Worked example on films with (110) faces: ionisation energy, electron affinity and band gap

In the table, 8 films with (110) faces appear with their ionisation energy, electron affinity and band gap. Each value was calculated with PBEsol in VASP 6.6.1.

| crystal | crystal structure | film | ionisation energy (eV) | electron affinity (eV) | band gap (eV) |
|---|---|---|---|---|---|
| AlAs(110) | zinc blende | 10.1 Å | 5.36 | 4.67 | 0.69 |
| K2AgF3(110) | – | 11 Å, Ag at the surface | 6.34 | 4.38 | 1.95 |
| CuCl(110) | – | 9 Å, Cl at the surface | 5.25 | 4.11 | 1.13 |
| InP(110) | zinc blende | 8.3 Å | 5.23 | 3.96 | 1.28 |
| Sn(110) | diamond | 4.6 Å, H-capped | 4.89 | 3.56 | 1.33 |
| CsKSe(110) | half-Heusler | 14.2 Å | 3.37 | 1.72 | 1.65 |
| CsCl(110) | rock salt | 14.6 Å | 5.52 | 1.19 | 4.33 |
| Rb4HCl3(110) | P4/mmm | 16.1 Å | 3.91 | 0.93 | 2.98 |

On the whole, the band gap was smaller where the electron affinity was larger. Comparing K2AgF3(110) with InP(110) gave a counterexample. The electron affinity of K2AgF3(110), 4.38 eV, was larger than that of InP(110), 3.96 eV, whereas its band gap, 1.95 eV, was larger than the 1.28 eV found for InP(110). In this set, the electron affinity ranged from 0.93 eV for Rb4HCl3(110) to 4.67 eV for AlAs(110).